Volume per atom, density and band gap for a set of crystals with the zinc-blende structure

Calculations with SIESTA 5.4.2 at the vdW-DF-cx level furnish the volume per atom, density and band gap of the 17 crystals with the zinc-blende structure collected in the following table.

| crystal | volume per atom (Å³) | density (g/cm³) | band gap (eV) |
|---|---|---|---|
| AlP | 20.916 | 2.3 | 1.56 |
| MgSe | 27.077 | 3.2 | 2.70 |
| BaS | 42.589 | 3.3 | 2.88 |
| BN | 5.973 | 3.4 | 4.51 |
| AlAs | 23.466 | 3.6 | 1.55 |
| GaP | 20.826 | 4.0 | 1.57 |
| TiGe | 24.508 | 4.1 | 0.24 |
| ZnS | 19.405 | 4.2 | 2.32 |
| InSe | 35.189 | 4.6 | 0.00 |
| GaGe | 23.993 | 4.9 | 0.00 |
| AgBr | 30.139 | 5.2 | 1.30 |
| CuBr | 22.747 | 5.2 | 0.90 |
| GaSb | 29.514 | 5.4 | 0.00 |
| InSb | 35.565 | 5.5 | 0.00 |
| GaN | 11.659 | 6.0 | 1.65 |
| GaBi | 32.894 | 7.0 | 0.00 |
| TaGe | 24.314 | 8.7 | 0.00 |

On the whole, crystals with a higher density have a smaller band gap, though the tendency is not without exceptions. The tendency does not hold for GaN and TiGe. Although the density of GaN is higher (6.0 g/cm³ as against 4.1 g/cm³), its band gap of 1.65 eV is larger than the 0.24 eV of TiGe.

Likewise, BN has a higher density than AlP (3.4 g/cm³ and 2.3 g/cm³ respectively), but the band gap of BN, at 4.51 eV, is larger than that of AlP, at 1.56 eV. Averaged over the 3 crystals that contain germanium, the band gap is 0.08 eV, compared with 1.50 eV for the others.